Crystals that contain tellurium: computed density and volume per atom

For 6 crystals that contain tellurium we compute the density and volume per atom with TPSSh in VASP. The table gives the values. We compute the mean atomic mass from the formula rather than from the simulations.

| crystal | structure | mean atomic mass (u) | density (g/cm³) | volume per atom (Å³) |
|---|---|---|---|---|
| ZnCu2GeTe4 | I-4 | 97 | 5.936 | 27.12 |
| GaAgTe2 | I-42d | 108 | 5.814 | 30.90 |
| ZnCu2GeTe2Se2 | P1 | 85 | 5.766 | 24.42 |
| AlCd2AgTe4 | I-42m | 109 | 5.434 | 33.24 |
| NaGa2AgTe4 | I-4 | 98 | 4.947 | 32.76 |
| NaGaTe2 | I-42d | 87 | 4.221 | 34.22 |

The density and the volume per atom tend to run in opposite directions: where the density is higher, the volume per atom is usually smaller. ZnCu2GeTe4 departs from this tendency. Its density is higher than that of ZnCu2GeTe2Se2 (5.936 g/cm³ against 5.766 g/cm³), but its volume per atom is larger (27.12 Å³ against 24.42 Å³). The density follows from two numbers: the mean atomic mass in u and the volume per atom in Å³. Their quotient, multiplied by 1.6605, is the density in g/cm³.